**Table of minimum direct gap and ionisation energy for films that contain strontium**

Listed here are 12 films that contain strontium together with their minimum direct gap and ionisation energy. All values were obtained from HSE06@PBE calculations carried out in GPAW. The crystal structures were relaxed beforehand with PBE.

| crystal | crystal structure | film | minimum direct gap (eV) | ionisation energy (eV) |
|---|---|---|---|---|
| SrCa2F6(110) | Immm | 9.8 Å | 8.531 | 9.7 |
| SrF2(111) | fluorite | 10.2 Å | 8.383 | 9.5 |
| SrPbF4(11-20) | R-3m | 8.4 Å | 6.274 | 7.5 |
| SrH2(111) | fluorite | 16.9 Å | 3.786 | 4.6 |
| BaSr2CaO4(11-20) | – | 8 Å, Ca at the surface | 3.308 | 4.6 |
| Sr2SO(11-20) | R-3m | 7.9 Å | 3.186 | 5.0 |
| SrLiSbS3(001) | P2_1/c | 12.1 Å | 2.547 | 5.5 |
| SrTe2(001) | Pa-3 | 15.9 Å | 2.342 | 5.5 |
| SrAgSeF(100) | P4/nmm | 4.2 Å | 1.950 | 5.1 |
| SrMg2Bi2(11-20) | P-3m1 | 9.7 Å | 1.173 | 4.3 |
| Sr2ZnCdP2F2(100) | – | 8 Å, Cd at the surface | 1.091 | 4.0 |
| Sr4As2O(100) | I4/mmm | 9.7 Å | 1.052 | 3.0 |

The largest minimum direct gap belongs to SrCa2F6(110) (8.531 eV), the smallest to Sr4As2O(100) (1.052 eV). A larger minimum direct gap tends to go with a higher ionisation energy, although the relation is not strict. Against this tendency, the ionisation energy of SrH2(111) is lower than that of SrTe2(001), 4.6 eV as opposed to 5.5 eV, even though SrH2(111) has the larger minimum direct gap of the two (3.786 eV as opposed to 2.342 eV). Similarly, BaSr2CaO4(11-20) has a larger minimum direct gap than SrAgSeF(100) (3.308 eV and 1.950 eV, respectively), whereas its ionisation energy is lower, at 4.6 eV against 5.1 eV for SrAgSeF(100). Separating the 5 crystals that contain fluorine from the rest gives mean minimum direct gap values of 5.246 eV and 2.485 eV respectively.